I calculated the distance to the site's neighbours and change in volume per atom of 19 point defects in crystals that contain aluminium with MACE-MPA-0, using MACE 0.3.16, and the values are collected below.

<table>
<tr><th>crystal</th><th>crystal structure</th><th>defect</th><th>mean distance to neighbours (Å)</th><th>change in volume (%)</th></tr>
<tr><td>ScAlO3</td><td>R3c</td><td>25% Pb</td><td>2.3258</td><td>11.506</td></tr>
<tr><td>YAl3B4O12</td><td>R32</td><td>In-doped, cell of 40 atoms</td><td>2.1309</td><td>3.993</td></tr>
<tr><td>Al6C3N2</td><td>R-3m</td><td>S-doped, cell of 33 atoms</td><td>2.3559</td><td>3.808</td></tr>
<tr><td>Al2CoNi</td><td>P4/mmm</td><td>25% Pt</td><td>2.5767</td><td>3.324</td></tr>
<tr><td>AlFeBi2O6</td><td>R3</td><td>Cd-doped, cell of 40 atoms</td><td>2.2767</td><td>3.156</td></tr>
<tr><td>YAl5N6</td><td>P3m1</td><td>Pb-doped, cell of 36 atoms</td><td>2.3151</td><td>2.963</td></tr>
<tr><td>Al5InAs6</td><td>P-3m1</td><td>5% Pb</td><td>2.9573</td><td>2.119</td></tr>
<tr><td>AlGaIn2N4</td><td>Pm</td><td>Zn-doped, cell of 32 atoms</td><td>2.1278</td><td>1.613</td></tr>
<tr><td>InAlN2</td><td>Pna2_1</td><td>12.5% O</td><td>1.9185</td><td>1.451</td></tr>
<tr><td>La2YAlO6</td><td>R-3</td><td>8.33% N</td><td>1.9581</td><td>1.175</td></tr>
<tr><td>YAl7N8</td><td>Cmmm</td><td>6.25% C</td><td>2.1254</td><td>1.171</td></tr>
<tr><td>AlGa4InN6</td><td>P3m1</td><td>O-doped, cell of 48 atoms</td><td>2.0575</td><td>0.526</td></tr>
<tr><td>GaAlN2</td><td>P3m1</td><td>Fe-doped, cell of 32 atoms</td><td>1.9922</td><td>0.402</td></tr>
<tr><td>Al3NiPtRh</td><td>P4mm</td><td>Ga-doped, cell of 24 atoms</td><td>2.8063</td><td>0.292</td></tr>
<tr><td>AlGaInN3</td><td>P3m1</td><td>Zn-doped, cell of 24 atoms</td><td>2.0484</td><td>0.231</td></tr>
<tr><td>Hf3Al2W3C4</td><td>P3m1</td><td>Zr-doped, cell of 48 atoms</td><td>2.2622</td><td>0.205</td></tr>
<tr><td>CaAl2Si2</td><td>P-3m1</td><td>16.7% Ga</td><td>2.5323</td><td>0.025</td></tr>
<tr><td>Al3Ir</td><td>Cu3Au type</td><td>Ni-doped, cell of 32 atoms</td><td>2.7076</td><td>-0.485</td></tr>
<tr><td>TaNb3Al12</td><td>Pmmm</td><td>V-doped, cell of 32 atoms</td><td>2.7640</td><td>-0.863</td></tr>
</table>

Across these crystals, the change in volume per atom shows no clear dependence on the distance to the site's neighbours. Averaged over the 4 crystals that contain oxygen, the change in volume per atom is 4.958 %, against 1.119 % for the rest. The largest change in volume per atom I found is that of ScAlO3 with 25% Pb (11.506 %). The smallest change in volume per atom is that of V-doped TaNb3Al12 (-0.863 %).